## Crystals of space group Cm: computed band gaps

The band gaps of 10 crystals of space group Cm, calculated at the PBE level with CP2K, are listed in the table. The crystal structures were not relaxed in these calculations but taken from a prior relaxation with rev-vdW-DF2. Unlike the other quantities, the mean atomic mass is fixed by the chemical formula and requires no calculation.

```
crystal    mean atomic mass (u)  band gap (eV)
Ni2AsPSe6                  69.7           0.00
WMoTe4                    131.7           0.82
GePb3O4                    94.8           1.43
GePb7O8                   103.2           1.06
NbWSe4                     98.8           0.00
GeSnSe2                    87.3           0.57
CdGe2SnO4                  55.0           1.01
Ge4TeSe2S                  76.0           0.63
NbWS4                      67.5           0.00
NbWTe4                    131.2           0.00
```

Although the mean atomic masses of WMoTe4 and NbWTe4 are almost equal, at 131.7 u and 131.2 u, their band gaps differ markedly, at 0.82 eV and 0.00 eV. No clear relation between mean atomic mass and band gap is apparent in this set. When the crystals are divided according to whether they contain oxygen, mean band gaps of 1.17 eV (for the 3 that do) and 0.29 eV (for the others) are obtained.